The bulk modulus, shear modulus, minimum optical phonon frequency and density shown for these 15 crystals of space group C2/m come from PBEsol calculations run in the unnamed plane-wave code.

| crystal | bulk modulus (GPa) | shear modulus (GPa) | min. optical phonon at Γ (cm⁻¹) | density (g/cm³) |
|---|---|---|---|---|
| Ti4MoN5 | 309.63 | 176 | 118 | 6.3 |
| Cs2NaCuO2 | 10.93 | 5 | 52 | 3.6 |
| HfTa2NbC4 | 314.05 | 220 | 116 | 12.6 |
| BaW2S6 | 48.63 | 18 | 19 | 5.3 |
| TaIr5 | 358.02 | 209 | 117 | 21.8 |
| Si4Ge | 88.75 | 60 | 90 | 3.0 |
| Zr2V2ReW | 203.27 | 65 | 145 | 10.8 |
| Pt4SiGe | 215.72 | 66 | 52 | 15.4 |
| La2SeNF | 63.15 | 30 | 64 | 6.0 |
| TiNb2N3 | 322.56 | 162 | 57 | 7.5 |
| CoRuSi4 | 193.24 | 66 | 124 | 5.6 |
| Sc2GaIn2N5 | 196.76 | 117 | 112 | 6.7 |
| Y3Sc2InN6 | 179.52 | 118 | -49 | 5.9 |
| TaNbAl6 | 136.37 | 110 | 146 | 5.8 |
| Sr4TaRhO8 | 138.58 | 76 | -121 | 6.5 |

At 21.8 g/cm³, the density of TaIr5 is the highest in the table. That of Si4Ge, at 3.0 g/cm³, is the lowest. In most cases, a crystal with a higher bulk modulus also has a higher density. TiNb2N3 has a higher bulk modulus than Pt4SiGe (322.56 GPa against 215.72 GPa). Its density, at 7.5 g/cm³, is nevertheless lower than the 15.4 g/cm³ of Pt4SiGe.

Imaginary phonon frequencies are listed here as negative numbers. Where one occurs, the structure is not stable in the form considered.